## Crystals that contain mercury: volume per atom, elastic constant C12 and Young's modulus

Take 18 crystals that contain mercury. Their volume per atom, elastic constant C12 and Young's modulus, as listed below, were obtained from PET-OMat-S calculations in UPET 0.3.1. A word of caution. Some of these crystals exist only on paper. Calculations of this kind cannot tell whether they can be made.

\begin{tabular}{lrrr}
\hline
crystal & volume per atom (Å³) & C12 (GPa) & Young's modulus (GPa) \\
\hline
HgRu3C (Pm-3m) & 13.803 & 130 & 287.14 \\
Ni3HgC (Pm-3m) & 11.613 & 136 & 151.13 \\
LiAl2HgPd4 (R-3m) & 15.380 & 101 & 77.05 \\
YHg (CsCl type) & 25.849 & 50 & 68.97 \\
Mg4ZnHgAs4 (P3m1) & 21.448 & 45 & 51.83 \\
ZnCd2HgS4 (P3m1) & 24.851 & 44 & 51.27 \\
MgHgS2 (P6\_3mc) & 24.964 & 45 & 48.33 \\
CdHgS2 (P-4m2) & 26.552 & 29 & 46.33 \\
MgCd2HgS4 (P3m1) & 25.568 & 45 & 46.25 \\
HgZnTe2 (P-4m2) & 33.059 & 17 & 44.42 \\
Zn2CdHgTe4 (P-42m) & 32.941 & 30 & 44.40 \\
SrHg (CsCl type) & 32.303 & 16 & 44.33 \\
Cd5Hg2TeS6 (R3m) & 27.697 & 36 & 43.03 \\
Mg3Hg (Cu3Au type) & 21.386 & 38 & 37.46 \\
CdHg6Te4Se3 (R3m) & 34.210 & 25 & 36.81 \\
KNdMgHg (F-43m) & 31.191 & 22 & 29.76 \\
GdMgHgPt (F-43m) & 21.471 & 66 & 12.83 \\
Li2HgI4 (P-42m) & 38.517 & 7 & 11.86 \\
\hline
\end{tabular}

HgRu3C has the highest Young's modulus here, 287.14 GPa. Li2HgI4 has the lowest, 11.86 GPa. Put the elastic constant C12 next to the Young's modulus. Where the elastic constant C12 is higher, the Young's modulus is mostly higher as well. GdMgHgPt and CdHgS2 break the pattern. The elastic constant C12 of GdMgHgPt is higher: 66 GPa against 29 GPa. But its Young's modulus is lower: 12.83 GPa against 46.33 GPa.